We calculated the bulk modulus and maximum zone-centre phonon frequency without LO shift of 16 crystals of space group Pm with PET-OMAD-S, using UPET, and list them in the following table. Mean atomic masses follow directly from the formulas and are not calculation results.

| crystal | mean atomic mass (u) | bulk modulus (GPa) | max. phonon at Γ, no LO shift (cm⁻¹) |
|---|---|---|---|
| MgZnCd2Te4 | 103.1 | 40.7 | 256 |
| Mg2Zn2Te3S | 74.3 | 43.7 | 313 |
| Ga5In3Sb8 | 104.2 | 44.1 | 209 |
| Sn2Pb6TeSe7 | 135.1 | 47.4 | 138 |
| Zn2Cd2TeSe3 | 90.0 | 51.9 | 207 |
| Be3CdTe2Se2 | 69.1 | 59.5 | 524 |
| In6AsP5 | 76.6 | 63.0 | 329 |
| InCuAgSn | 101.2 | 67.8 | 197 |
| AlGa7As5P3 | 61.4 | 70.0 | 421 |
| AlCu2Ag | 65.5 | 124.6 | 314 |
| HfTi2VSi8 | 45.8 | 137.1 | 451 |
| YSc2AlN4 | 32.7 | 145.4 | 672 |
| Ti3PtSi4 | 56.4 | 150.0 | 457 |
| Ti3WSi4 | 55.0 | 164.9 | 461 |
| ZnAl2SnN4 | 36.8 | 167.5 | 721 |
| Ta2WCN2 | 97.6 | 308.8 | 756 |

In most cases, the higher the maximum zone-centre phonon frequency without LO shift, the higher the bulk modulus. The trend does not hold for Mg2Zn2Te3S and InCuAgSn, among others: Mg2Zn2Te3S has the higher maximum zone-centre phonon frequency without LO shift of the two (313 cm⁻¹ against 197 cm⁻¹) but a lower bulk modulus (43.7 GPa against 67.8 GPa).